Crystals that contain tin: density, Drude plasma energy, formation energy and mean nearest-neighbour distance

This brief covers 12 crystals that contain tin. Their density, Drude plasma energy, formation energy and mean nearest-neighbour distance, as listed in the table, were calculated with r2SCAN in VASP 6.6.1. Whether all of these crystals can be made is not addressed by calculations of this type, and some of them are purely hypothetical.

```
crystal     structure  density (g/cm³)  Drude plasma energy (eV)  formation energy (eV/atom)  mean nearest-neighbour distance (Å)
Pt3Sn      Cu3Au type            17.87                       2.3                     -0.3920                                 2.85
Au5Sn             R32            16.58                       6.6                     -0.0145                                 2.93
AgAu2Sn        P4/mmm            13.29                       7.0                     -0.0427                                 2.85
AgAu2Sn         P-6m2            11.82                       7.2                      0.0000                                 2.78
Ag2AuSn         P-6m2            11.30                       8.4                      0.1077                                 2.91
InAuPd2Sn        P3m1            11.01                       6.2                     -0.4067                                 2.70
AuPd2SnSb        P3m1            10.87                       5.4                     -0.2874                                 2.72
InAu2SnSb        P3m1            10.17                       7.6                     -0.0742                                 2.81
AgPd2Sn         P-6m2             9.32                       5.8                     -0.1761                                 2.70
In2AuSn         P-6m2             9.14                       8.3                     -0.0113                                 2.94
InAg2Sn        P4/mmm             8.84                       8.5                      0.0912                                 3.10
CuSn        NiAs type             8.12                       8.3                      0.0110                                 2.60
```

In general, the Drude plasma energy is higher where the formation energy is higher, although the trend is not strict. Au5Sn and InAu2SnSb run against this tendency. The formation energy of Au5Sn is higher (-0.0145 eV/atom against -0.0742 eV/atom), yet its Drude plasma energy is lower (6.6 eV against 7.6 eV). A further exception concerns AuPd2SnSb and InAuPd2Sn. AuPd2SnSb has the higher formation energy (-0.2874 eV/atom against -0.4067 eV/atom), yet its Drude plasma energy (5.4 eV) is lower than that of InAuPd2Sn (6.2 eV).